# Calculated volume per atom and band gap of crystals that contain fluorine

For 9 crystals that contain fluorine, the volume per atom and band gap were calculated with optB88-vdW, using CP2K. The table collects the results. The mean atomic mass is not a calculated result. It follows directly from the formula.

| crystal | structure | volume per atom (Å³) | mean atomic mass (u) | band gap (eV) |
|---|---|---|---|---|
| Cd3Br3ClF2 | Fmm2 | 30.02 | 72.27 | 1.957 |
| KYI2F2 | R3m | 27.70 | 69.97 | 0.000 |
| Y2CF | R-3m | 16.21 | 52.21 | 0.000 |
| TiBr2F2 | Cmmm | 24.61 | 49.13 | 0.418 |
| Cd3Cl4F2 | I4/mmm | 27.94 | 57.45 | 2.470 |
| CsF | rock salt | 27.69 | 75.95 | 5.338 |
| YF3 | ReO3 type | 20.73 | 36.48 | 7.120 |
| Cd3Br4F2 | I4/mmm | 30.85 | 77.20 | 1.775 |
| NaBF4 | Cmcm | 12.06 | 18.30 | 8.013 |

The volume per atom ranges from 12.06 Å³ for NaBF4 to 30.85 Å³ for Cd3Br4F2. As a rule, though not without exceptions, a higher mean atomic mass goes with a larger volume per atom in this table. Compare CsF with Cd3Cl4F2: a higher mean atomic mass for CsF (75.95 u against 57.45 u) comes with a smaller volume per atom (27.69 Å³ against 27.94 Å³). Averaged over the 3 crystals that contain cadmium, the volume per atom is 29.60 Å³. For the remaining crystals it is 21.50 Å³.